### Calculated density of states near the Fermi level and mean nearest-neighbour distance of single layers

For 11 single layers we collect here the density of states near the Fermi level and mean nearest-neighbour distance, obtained from calculations with LDA in CP2K.

```
crystal,DOS within 0.2 eV of the Fermi level (states/eV per atom),mean nearest-neighbour distance (Å)
ZrCl,0.25,2.5855
TiVMo2Te8,0.56,2.6983
Cr3Te4,0.50,2.6928
Cr3S4,0.52,2.3268
Cr3Se4,0.48,2.4790
CuPbO2,0.22,2.0092
GaHgSe2,0.55,2.5167
Ga2GeSe4,0.18,2.5321
Ga2Te2Se,0.39,2.7018
ScInGeTe4,0.42,2.8137
ZrSnTeSe3,0.17,2.6715
```

Of the crystals in the table, TiVMo2Te8 has the highest density of states near the Fermi level, at 0.56 states/eV per atom, and ZrSnTeSe3 the lowest, at 0.17 states/eV per atom. The mean nearest-neighbour distance does not follow the density of states near the Fermi level in any recognisable way across this set. For the 3 crystals that contain chromium, the density of states near the Fermi level averages 0.50 states/eV per atom. The other crystals in the table average 0.34 states/eV per atom.